The following table collects effective electron mass and effective hole mass for 10 crystals of space group Cc. These are calculated values, obtained with PBEsol using VASP 6.6.1.

| crystal | electron mass (mₑ) | hole mass (mₑ) |
|---|---|---|
| Ge2N2O | 0.310 | 1.832 |
| Si5GeN8 | 0.499 | 1.406 |
| GaAuO3 | 1.667 | 1.343 |
| RbZnH2I3O | 0.314 | 0.854 |
| MgZn3O4 | 0.203 | 0.666 |
| SiGeP2O | 0.398 | 0.654 |
| Au2GeS3 | 0.159 | 0.366 |
| Ag2GeS3 | 0.088 | 0.236 |
| GaB2Sb3 | 0.281 | 0.167 |
| AlGaInAs3 | 0.040 | 0.101 |

The effective electron mass ranges from 0.040 mₑ for AlGaInAs3 to 1.667 mₑ for GaAuO3. Crystals with a larger effective hole mass tend to have a larger effective electron mass as well. Ge2N2O and GaAuO3 are one example that goes against this tendency. Ge2N2O has the larger effective hole mass (1.832 mₑ against 1.343 mₑ), but its effective electron mass is smaller: 0.310 mₑ against 1.667 mₑ.